Calculated effective electron mass, band gap and volume per atom of crystals that contain indium

We calculate the effective electron mass, band gap and volume per atom of 9 crystals that contain indium with r2SCAN, using VASP, and collect the values in the table below.

| crystal | structure | electron mass (mₑ) | band gap (eV) | volume per atom (Å³) |
|---|---|---|---|---|
| ScAl4InN6 | C2/m | 0.60 | 2.9 | 9.61 |
| Sc2AlInN4 | Pmm2 | 0.56 | 1.6 | 11.06 |
| Mg4GaInAg2S8 | Amm2 | 0.24 | 2.4 | 22.77 |
| ScAl2In3N6 | P2/m | 0.20 | 1.5 | 11.12 |
| Al2In3BN6 | P3m1 | 0.16 | 1.0 | 12.25 |
| Ga3InSbP3 | Cm | 0.11 | 0.8 | 23.54 |
| AlIn2AsP2 | Cm | 0.10 | 1.4 | 24.62 |
| Al2InAs3 | P3m1 | 0.10 | 1.4 | 24.63 |
| AlIn3SbAsP2 | Cm | 0.08 | 0.6 | 27.11 |

AlIn3SbAsP2 has the largest volume per atom in the table, 27.11 Å³, and ScAl4InN6 has the smallest, 9.61 Å³. The effective electron mass and the volume per atom largely run against each other: a larger effective electron mass usually comes with a smaller volume per atom. The tendency does not hold for Mg4GaInAg2S8 and ScAl2In3N6. With 0.24 mₑ against 0.20 mₑ, Mg4GaInAg2S8 has the larger effective electron mass, yet its volume per atom is larger: 22.77 Å³ against 11.12 Å³. Splitting the table, we find a mean volume per atom of 11.01 Å³ for the 4 crystals that contain nitrogen and of 24.53 Å³ for the rest.